## Maximum shift of a host atom, density of states near the Fermi level, defect formation energy and outward shift of the neighbours across point defects in crystals that contain gold

The table below lists maximum shift of a host atom, density of states near the Fermi level, defect formation energy and outward shift of the neighbours for 15 point defects in crystals that contain gold. These are calculated values, obtained with PBE using VASP 6.6.1.

| crystal | crystal structure | defect | max. shift of a host atom (Å) | DOS within 0.4 eV of the Fermi level (states/eV per atom) | defect formation energy (eV) | mean outward shift of neighbours (Å) |
|---|---|---|---|---|---|---|
| InAu2BiSb2 | R3m | Sb vacancy (10-fold site), cell of 23 atoms | 0.863 | 0.4 | 0.29 | −0.123 |
| Au2Bi | cubic Laves | Au vacancy, cell of 23 atoms | 0.118 | 0.3 | 0.60 | −0.109 |
| AuSb2 | Pa-3 | Sb vacancy, cell of 23 atoms | 0.451 | 0.5 | 1.03 | −0.100 |
| LuInAu2 | Heusler | Lu-on-In antisite, cell of 32 atoms | 0.085 | 0.4 | −0.91 | −0.085 |
| MnAlAu2 | Heusler | Au vacancy, cell of 31 atoms | 0.095 | 0.4 | 0.94 | −0.051 |
| InAuPd3Sn | P3m1 | In vacancy, cell of 35 atoms | 0.465 | 0.4 | 1.66 | −0.048 |
| Au2PbP2 | Cmcm | Pb vacancy, cell of 29 atoms | 0.054 | 0.3 | 0.51 | −0.007 |
| LiZn2Au | Heusler | Au-on-Li antisite, cell of 32 atoms | 0.072 | 0.3 | 0.81 | 0.001 |
| NaAu2 | cubic Laves | Na-on-Au antisite, cell of 24 atoms | 0.093 | 0.3 | −0.18 | 0.018 |
| GaAuO2 | P6_3/mmc | Ga-on-Au antisite, cell of 32 atoms | 0.042 | 0.0 | −1.18 | 0.042 |
| CuAu | P4/mmm | Au-on-Cu antisite, cell of 32 atoms | 0.076 | 0.3 | 0.19 | 0.046 |
| Mg2Cu3Au | R-3m | Au-on-Cu antisite, −0.75% biaxial strain in the (0001) plane, cell of 24 atoms | 0.115 | 0.4 | −0.22 | 0.049 |
| BaTaAl4Au4 | P4mm | Au-on-Al antisite (site 2 of 3), cell of 30 atoms | 0.472 | 0.5 | 0.31 | 0.100 |
| Zr4CoAu | I422 | Zr-on-Co antisite, cell of 24 atoms | 0.151 | 1.3 | 1.38 | 0.132 |
| LuAu | CsCl type | Lu vacancy, cell of 31 atoms | 0.157 | 0.6 | 0.35 | 0.151 |

At the top end of the maximum shift of a host atom column sits the Sb vacancy in InAu2BiSb2 with 0.863 Å. At the bottom end sits the Ga-on-Au antisite in GaAuO2 with 0.042 Å. Crystals with a higher density of states near the Fermi level tend to have a larger maximum shift of a host atom as well, though this is a tendency rather than a strict rule.

The Zr-on-Co antisite in Zr4CoAu goes against this. Its density of states near the Fermi level is higher than that of the Sb vacancy in InAu2BiSb2 (1.3 states/eV per atom against 0.4 states/eV per atom), yet its maximum shift of a host atom is smaller (0.151 Å against 0.863 Å). The 3 crystals that contain indium have a mean maximum shift of a host atom of 0.471 Å, while the rest average 0.158 Å.

For clarity, these are neutral defects, and the energies assume atoms are exchanged with the pure elements.